PBEsol calculations in VASP 6.6.1 give the elastic constant C11, Poisson's ratio and elastic constant C44 of the 10 crystals of two elements listed here.

```
crystal,C11 (GPa),Poisson's ratio,C44 (GPa)
CaCd2 (P6_3/mmc),87.50,0.248,27
Mn3Sb (Cu3Au type),291.40,0.273,137
AlOs (CsCl type),378.41,0.283,164
Li3Ag (I4/mmm),38.46,0.324,23
ReSi (P2_13),351.48,0.329,157
CoPt7 (Fm-3m),371.26,0.351,111
Ga2Au (CdI2 type),89.51,0.352,46
MgPd3 (Cu3Au type),185.13,0.357,76
NaHg (CsCl type),23.68,0.385,17
CuAu3 (Cu3Au type),203.40,0.402,50
```

The elastic constant C11 ranges from 23.68 GPa for NaHg to 378.41 GPa for AlOs. In most cases, the crystals with the higher elastic constant C44 also have the higher elastic constant C11. Against this tendency, Mn3Sb has a higher elastic constant C44 than CoPt7 (137 GPa against 111 GPa) and yet a lower elastic constant C11 (291.40 GPa against 371.26 GPa).